Effective hole mass and minimum direct gap computed for crystals that contain barium

We calculated the effective hole mass and minimum direct gap of 7 crystals that contain barium with r2SCAN+rVV10, using VASP, and the results are collected in the following table. Structural relaxation had been carried out beforehand using r2SCAN. Unlike the other columns, the mean atomic mass is determined by the formula alone and is not a result of the calculations.

| crystal | structure | mean atomic mass (u) | hole mass (mₑ) | minimum direct gap (eV) |
|---|---|---|---|---|
| BaZrAl2O6 | P2_1/c | 37.85 | 1.497 | 4.613 |
| BaHfAl2O6 | P4/mmm | 46.58 | 1.990 | 2.966 |
| Ba3MgNb2O9 | P-3m1 | 51.07 | 1.299 | 3.444 |
| BaFe2S4 | I4/m | 53.89 | 1.802 | 1.490 |
| Ba3TiSn2O9 | P4/mmm | 56.08 | 1.812 | 2.311 |
| Ba3Ti2PbO9 | Cmmm | 57.26 | 1.427 | 2.142 |
| BaAg2S2 | I4/mmm | 83.44 | 0.953 | 1.449 |

Among the crystals considered, BaZrAl2O6 has the largest minimum direct gap (4.613 eV) and BaAg2S2 the smallest (1.449 eV). Crystals with a higher mean atomic mass tend to have a smaller minimum direct gap. An exception is Ba3MgNb2O9: its mean atomic mass (51.07 u) is higher than that of BaHfAl2O6 (46.58 u), yet its minimum direct gap (3.444 eV) is larger than that of BaHfAl2O6 (2.966 eV).